# Crystals that contain tellurium, calculated minimum direct gaps

6 crystals that contain tellurium. Columns: minimum direct gaps. Values calculated with PBEsol+D3(BJ), run in GPAW. Before the runs, all structures had been relaxed with PBEsol. The mean atomic mass column comes from the formula, not from the calculations.

```
crystal             mean atomic mass (u)  minimum direct gap (eV)
Mg3TeC (Pm-3m)                        43                    0.912
Mg5TeSe4 (Imm2)                       57                    1.853
Zn4Te3Se (P-4m2)                      90                    1.069
Zn3CdHgTe5 (Cm)                      115                    0.590
MgBeHg2Te4 (P3m1)                    118                    0.220
CdTe (zinc blende)                   120                    0.671
```

Crystals with a larger minimum direct gap mostly have a lower mean atomic mass. Mg5TeSe4 vs Mg3TeC: the minimum direct gap of Mg5TeSe4 is larger (1.853 eV vs 0.912 eV), its mean atomic mass higher (57 u vs 43 u). Contrary to the trend. The largest minimum direct gap belongs to Mg5TeSe4 (1.853 eV) and the smallest to MgBeHg2Te4 (0.220 eV).